The table below lists the change in volume per atom and distance to the site's neighbours of 7 point defects in crystals that contain nitrogen, which I calculated with BEEF-vdW in VASP 6.6.1.

| crystal | crystal structure | defect | change in volume (%) | mean distance to neighbours (Å) |
|---|---|---|---|---|
| Y4HfN5 | I4/m | P-doped, cell of 30 atoms | 3.57 | 2.58 |
| NbN | WC type | Ge-doped, cell of 36 atoms | 0.34 | 2.37 |
| MoN | P6_3/mmc | Ag-doped, cell of 32 atoms | 1.66 | 2.34 |
| PtN2 | Pa-3 | Ir-doped, cell of 24 atoms | 0.39 | 2.09 |
| GaN | zinc blende | Li-doped, cell of 32 atoms | 0.19 | 2.07 |
| AlN | zinc blende | 12.5% Co | 1.00 | 1.96 |
| Si3N4 | P6_3/m | Zn-doped, cell of 28 atoms | 3.22 | 1.94 |

The distance to the site's neighbours ranges from 1.94 Å for Zn-doped Si3N4 to 2.58 Å for P-doped Y4HfN5. There is no clear tendency linking change in volume per atom and distance to the site's neighbours among these entries.